### Calculated density of states near the Fermi level, outward shift of the neighbours and maximum shift of a host atom of point defects in crystals that contain nitrogen

Below are 6 point defects in crystals that contain nitrogen with their density of states near the Fermi level, outward shift of the neighbours and maximum shift of a host atom, each calculated in the unnamed plane-wave code using r2SCAN+rVV10.

| crystal | crystal structure | defect | DOS within 0.4 eV of the Fermi level (states/eV per atom) | mean outward shift of neighbours (Å) | max. shift of a host atom (Å) |
|---|---|---|---|---|---|
| TaNb4N5 | P-6m2 | Ta vacancy, cell of 39 atoms | 0.19 | 0.073 | 0.16 |
| Zr4HfC2N3 | R3m | Zr vacancy (site 2 of 4), cell of 29 atoms | 0.20 | 0.144 | 0.15 |
| ZrHfN2 | P4/mmm | Zr vacancy, +1% biaxial strain in the (001) plane, cell of 31 atoms | 0.30 | 0.049 | 0.06 |
| Mg6Zn2BN | P4/mmm | Zn vacancy, cell of 39 atoms | 0.35 | 0.113 | 0.18 |
| HfTi4N5 | R-3m | Ti-on-Hf antisite, cell of 40 atoms | 0.40 | -0.037 | 0.04 |
| ZrTiN2 | P4/mmm | N vacancy (next to 2 Ti and 4 Zr), cell of 31 atoms | 0.43 | 0.033 | 0.09 |

The density of states near the Fermi level ranges from 0.19 states/eV per atom for the Ta vacancy in TaNb4N5 to 0.43 states/eV per atom for the N vacancy in ZrTiN2. A larger outward shift of the neighbours mostly comes with a lower density of states near the Fermi level. Not every pair follows the rule. The outward shift of the neighbours of the Zr vacancy in Zr4HfC2N3 is larger than that of the Ta vacancy in TaNb4N5, 0.144 Å against 0.073 Å, yet its density of states near the Fermi level, 0.20 states/eV per atom, is higher than that of the Ta vacancy in TaNb4N5, 0.19 states/eV per atom.